### Computed elastic constant C12, longitudinal speed of sound and elastic constant C44 in crystals of space group R3m

The elastic constant C12, longitudinal speed of sound and elastic constant C44 shown below were computed for 10 crystals of space group R3m using SevenNet-l3i5 in SevenNet.

| crystal | C12 (GPa) | longitudinal speed of sound (km/s) | C44 (GPa) |
|---|---|---|---|
| Cs2TiI3Br3 | 5.14 | 1.669 | 3 |
| Mg5Te4S | 26.26 | 3.844 | 11 |
| Hg7SeS6 | 38.99 | 3.024 | 12 |
| Al2GaInSb4 | 27.77 | 3.514 | 14 |
| MgGaInS4 | 56.90 | 4.935 | 22 |
| In7As3P4 | 35.20 | 4.271 | 25 |
| Co2NiPtSi8 | 130.55 | 5.684 | 28 |
| CaZrCu2Sn2 | 51.58 | 4.091 | 34 |
| TiBiO3 | 80.10 | 4.235 | 42 |
| Cu2PtIr | 204.88 | 4.535 | 51 |

At one end of the range stands Co2NiPtSi8, with a longitudinal speed of sound of 5.684 km/s, and at the other Cs2TiI3Br3, with 1.669 km/s. In most cases, a crystal with a higher elastic constant C12 than another also has a higher longitudinal speed of sound. An example of an exception is provided by Hg7SeS6 and Mg5Te4S. The elastic constant C12 is higher for Hg7SeS6 (38.99 GPa) than for Mg5Te4S (26.26 GPa), but the longitudinal speed of sound is lower for Hg7SeS6, at 3.024 km/s against 3.844 km/s.